Table of outward shift of the neighbours, defect formation energy, maximum shift of a host atom and density of states near the Fermi level for point defects in crystals that contain titanium

This table holds calculated values for 12 point defects in crystals that contain titanium. It gives their outward shift of the neighbours, defect formation energy, maximum shift of a host atom and density of states near the Fermi level. PBEsol in Quantum ESPRESSO was used.

```
crystal    crystal structure                                                                                     defect  mean outward shift of neighbours (Å)  defect formation energy (eV)  max. shift of a host atom (Å)  DOS within 0.4 eV of the Fermi level (states/eV per atom)
TiTaNb2N4               P3m1                                        N vacancy (next to 3 Nb and 3 Ta), cell of 31 atoms                                  0.02                          4.64                           0.02                                                        0.4
Ti5Si3C             P6_3/mcm                                                         Si-on-C antisite, cell of 36 atoms                                  0.22                          1.49                           0.22                                                        0.6
ZrTiC2                  R-3m                                                               Ti vacancy, cell of 27 atoms                                  0.11                          9.29                           0.12                                                        0.3
ZrTi5N6                P-3m1                                                  N vacancy (site 1 of 3), cell of 47 atoms                                  0.05                          3.12                           0.08                                                        0.4
Ti2CN                 P4/mmm  Ti vacancy (next to 4 C and 2 N), +1% biaxial strain in the (001) plane, cell of 31 atoms                                  0.06                          6.87                           0.07                                                        0.3
HfTi2CN2                  Cm                     C vacancy, −1.5% biaxial strain in the (11-20) plane, cell of 23 atoms                                  0.06                          1.28                           0.09                                                        0.3
ZrHfTi2N4               Pmmm                                                               Zr vacancy, cell of 31 atoms                                  0.00                          3.81                           0.10                                                        0.4
ZrTiN2                  C2/m                                                 Ti vacancy (site 2 of 2), cell of 23 atoms                                  0.12                          3.45                           0.15                                                        0.3
Ti2NbMoN4              P-3m1                                                               Mo vacancy, cell of 31 atoms                                  0.06                          3.06                           0.17                                                        0.6
TiMoN2              P6_3/mmc                                                        Ti-on-Mo antisite, cell of 32 atoms                                 -0.01                         -1.83                           0.02                                                        0.5
TiSi                    Cmmm                                                               Si vacancy, cell of 31 atoms                                 -0.01                          1.04                           0.06                                                        0.7
Ti5Ge3              P6_3/mcm                                          Ge-on-Ti antisite (8-fold site), cell of 32 atoms                                  0.03                          4.07                           0.10                                                        0.7
```

Crystals with a larger maximum shift of a host atom mostly have a larger outward shift of the neighbours. One exception is the Zr vacancy in ZrHfTi2N4. It has a larger maximum shift of a host atom than the Ti vacancy in Ti2CN (0.10 Å against 0.07 Å), but a smaller outward shift of the neighbours (0.00 Å against 0.06 Å). Compare also the Mo vacancy in Ti2NbMoN4 with the Ti vacancy in ZrTiC2. The Mo vacancy in Ti2NbMoN4 has the larger maximum shift of a host atom of the two (0.17 Å and 0.12 Å). Even so, the outward shift of the neighbours of the Mo vacancy in Ti2NbMoN4 is smaller: 0.06 Å, against 0.11 Å for the Ti vacancy in ZrTiC2. The defects carry no charge. Their energies refer to the pure elements as the source and sink of atoms.